**Oxygen vacancies and their calculated maximum atomic spin moment and gap between filled and empty levels**

Table 1 gives calculated values of maximum atomic spin moment and gap between filled and empty levels for 8 oxygen vacancies. The calculations used r2SCAN and were run in VASP.

| crystal | crystal structure | defect | max. spin moment of an atom (μB) | gap between filled and empty levels (eV) |
|---|---|---|---|---|
| BaTiO3 | P4mm | O vacancy (next to 2 Ti), cell of 29 atoms | 0.32 | 0.000 |
| ZrTi3O8 | P2/m | O vacancy (site 2 of 4), cell of 47 atoms | 0.34 | 0.055 |
| VSeO4 | P2_1/c | O vacancy (next to 1 Se and 2 V), cell of 47 atoms | 1.05 | 0.872 |
| HfVO4 | P2_1 | O vacancy (site 4 of 4), cell of 23 atoms | 1.76 | 0.281 |
| Mg2VO3 | Immm | O vacancy (site 2 of 2), cell of 47 atoms | 2.53 | 2.112 |
| CoMoTeO6 | – | O vacancy (1-fold site), sheet, cell of 35 atoms | 2.71 | 1.052 |
| LiCr3O8 | Pnnm | O vacancy (site 1 of 3), cell of 47 atoms | 2.73 | 0.321 |
| FeSbO4 | I-4m2 | O vacancy (next to 2 Fe and 1 Sb), cell of 35 atoms | 4.02 | 1.096 |

Crystals with a larger gap between filled and empty levels tend to have a larger maximum atomic spin moment. One exception concerns the O vacancy in Mg2VO3 and the O vacancy in LiCr3O8. Of the two, the O vacancy in Mg2VO3 has the larger gap between filled and empty levels, at 2.112 eV compared with 0.321 eV. Its maximum atomic spin moment of 2.53 μB is nevertheless smaller than the 2.73 μB found for the O vacancy in LiCr3O8.